# Crystals that contain aluminium: mean nearest-neighbour distance, Fermi velocity and Debye temperature

The table below lists the mean nearest-neighbour distance, Fermi velocity and Debye temperature of 12 crystals that contain aluminium, which we calculate with PBEsol in the unnamed code.

| crystal | structure | mean nearest-neighbour distance (Å) | mean Fermi velocity (×10⁵ m/s) | elastic Debye temperature (K) |
|---|---|---|---|---|
| AlGaAu | half-Heusler | 2.61 | 11.53 | 228.0 |
| La2AlSi | Amm2 | 2.86 | 2.60 | 231.3 |
| AlInP2 | P-6m2 | 2.46 | 3.72 | 246.5 |
| TiTaAlW | P4mm | 2.74 | 2.86 | 351.0 |
| Ti2AlPt | P3m1 | 2.69 | 2.52 | 364.3 |
| TaAlRhRu | P4mm | 2.61 | 4.42 | 387.8 |
| Hf2AlN | R-3m | 2.40 | 5.17 | 394.9 |
| TiAl2Ir | I-4m2 | 2.73 | 4.40 | 398.5 |
| Ti2AlAg | P3m1 | 2.76 | 2.63 | 411.1 |
| TaAlN2 | P3m1 | 1.94 | 3.16 | 437.0 |
| TiAl3 | Pmm2 | 2.78 | 4.37 | 586.2 |
| TiAl3 | Cu3Au type | 2.79 | 5.24 | 614.7 |

We find no clear link between Debye temperature and mean nearest-neighbour distance in these data. Of all crystals in the table, TiAl3 (Cu3Au type) has the highest Debye temperature (614.7 K) and AlGaAu the lowest (228.0 K). On average, the Debye temperature comes to 454.3 K for the 6 crystals that contain titanium and to 320.9 K for the rest.